Calculated transverse speed of sound and mean nearest-neighbour distance for crystals that contain tin

Below are 20 crystals that contain tin with their transverse speed of sound and mean nearest-neighbour distance, all computed at the HSE06 level using the unnamed code.

| crystal | structure | transverse speed of sound (km/s) | mean nearest-neighbour distance (Å) |
|---|---|---|---|
| NiAu2Sn | P4/mmm | 1.13 | 2.7894 |
| Zn2Sn | antifluorite | 1.21 | 2.7766 |
| InAuSn | half-Heusler | 1.37 | 2.8780 |
| InNiAuSn | P3m1 | 1.77 | 2.6223 |
| FeSn | CsCl type | 1.79 | 2.6631 |
| NiCuPd4Sn2 | Pmmm | 2.22 | 2.7005 |
| InNiSn | half-Heusler | 2.32 | 2.6672 |
| InNiSn | I4/mmm | 2.34 | 2.6953 |
| IrSn | P6/mmm | 2.61 | 2.7186 |
| Y3Mg2Sn | P-3m1 | 2.70 | 3.1746 |
| CoIr2Sn3 | Cmmm | 2.70 | 2.6557 |
| RuSn2 | I4/mcm | 2.77 | 2.7707 |
| Co2IrSn3 | Cmmm | 2.84 | 2.6117 |
| CoSn | P6/mmm | 3.11 | 2.5704 |
| CdSnO3 | R3c | 3.30 | 2.0775 |
| ZnCdSn2O6 | R3 | 3.40 | 2.0552 |
| ZnSnO3 | R3c | 3.54 | 2.0056 |
| HfSnO4 | Cmmm | 3.60 | 2.0672 |
| HfVSn2O8 | Immm | 3.88 | 1.9861 |
| Zn2SiSnO6 | R3 | 4.20 | 1.8607 |

In this set, the transverse speed of sound is highest for Zn2SiSnO6 (4.20 km/s) and lowest for NiAu2Sn (1.13 km/s). As the transverse speed of sound rises, the mean nearest-neighbour distance mostly drops, though not in every case. RuSn2 runs against this trend: its transverse speed of sound is higher than that of InNiAuSn (2.77 km/s against 1.77 km/s), yet its mean nearest-neighbour distance, at 2.7707 Å, is larger than the 2.6223 Å of InNiAuSn.